## Elastic constant C33, Poisson's ratio and minimum optical phonon frequency for a set of crystals of space group R3

The following values of elastic constant C33, Poisson's ratio and minimum optical phonon frequency were computed for 13 crystals of space group R3. All calculations were performed with PET-OMat-S in UPET.

| crystal | C33 (GPa) | Poisson's ratio | min. optical phonon at Γ (cm⁻¹) |
|---|---|---|---|
| Ta3Co3RuGe | 226.9 | 0.4156 | 76.00 |
| AlRu2BiO6 | 202.4 | 0.3949 | 99.49 |
| Li2HfMoO6 | 229.7 | 0.2355 | 142.33 |
| LaFe2SbO6 | 124.7 | 0.2995 | 63.10 |
| LaTi2SbO6 | 115.8 | 0.3037 | 76.47 |
| ScIn3O6 | 201.3 | 0.3197 | 123.72 |
| TaWMoN3 | 637.3 | 0.2888 | 179.00 |
| Co3PtSi3Ge | 314.6 | 0.3424 | 90.71 |
| Ru4Ge3Pb | 224.8 | 0.3350 | 83.38 |
| Al4Pt3Ir | 286.5 | 0.3258 | 86.58 |
| Co3NiSi3Ge | 311.0 | 0.2965 | 156.52 |
| BaHfAl2O6 | 255.3 | 0.2510 | 150.93 |
| Sc2TiBiO6 | 135.0 | 0.3447 | 80.90 |

The minimum optical phonon frequency and the elastic constant C33 are seen to rise together in most cases, so that crystals with a higher minimum optical phonon frequency tend to show a higher elastic constant C33. If Li2HfMoO6 is compared with Co3PtSi3Ge, the tendency is seen to be reversed. The minimum optical phonon frequency of Li2HfMoO6 (142.33 cm⁻¹) is higher than that of Co3PtSi3Ge (90.71 cm⁻¹), whereas its elastic constant C33 (229.7 GPa) is lower than that of Co3PtSi3Ge (314.6 GPa).

Of the crystals listed, TaWMoN3 has the highest elastic constant C33 (637.3 GPa), while LaTi2SbO6 has the lowest elastic constant C33 (115.8 GPa). If the crystals that contain oxygen are taken separately, 7 in number, their mean elastic constant C33 is found to be 180.6 GPa, compared with 333.5 GPa for the remainder.